# Table of density, density of states near the Fermi level and mean nearest-neighbour distance for crystals of space group P4/nmm

This table contains 11 crystals of space group P4/nmm. Their density, density of states near the Fermi level and mean nearest-neighbour distance were not taken from experiment but calculated with PBE in CP2K.

| crystal | density (g/cm³) | DOS within 0.2 eV of the Fermi level (states/eV per atom) | mean nearest-neighbour distance (Å) |
|---|---|---|---|
| LuNiBC | 9.2 | 0.20 | 1.857 |
| TaSiAs | 9.6 | 0.25 | 2.620 |
| YCuAs2 | 6.6 | 0.26 | 2.695 |
| SrZn2As2 | 5.6 | 0.27 | 2.739 |
| SrAu2As2 | 9.2 | 0.39 | 2.794 |
| ZrCoP2 | 6.1 | 0.63 | 2.441 |
| TaPtGe | 14.2 | 0.66 | 2.638 |
| SrNi2As2 | 6.7 | 0.67 | 2.600 |
| TaPdGe | 11.5 | 0.67 | 2.645 |
| TaNiGe | 10.9 | 0.78 | 2.508 |
| CeRh2P2 | 8.1 | 1.13 | 2.536 |

At the upper end of the range of density of states near the Fermi level lies CeRh2P2 with 1.13 states/eV per atom. At the lower end lies LuNiBC with 0.20 states/eV per atom. Within this set of crystals, the density of states near the Fermi level cannot be inferred from the density, since no clear connection between the two is present. Although the density is almost equal for YCuAs2 and SrNi2As2, at 6.6 g/cm³ and 6.7 g/cm³, the density of states near the Fermi level differs markedly: 0.26 states/eV per atom for YCuAs2 against 0.67 states/eV per atom for SrNi2As2.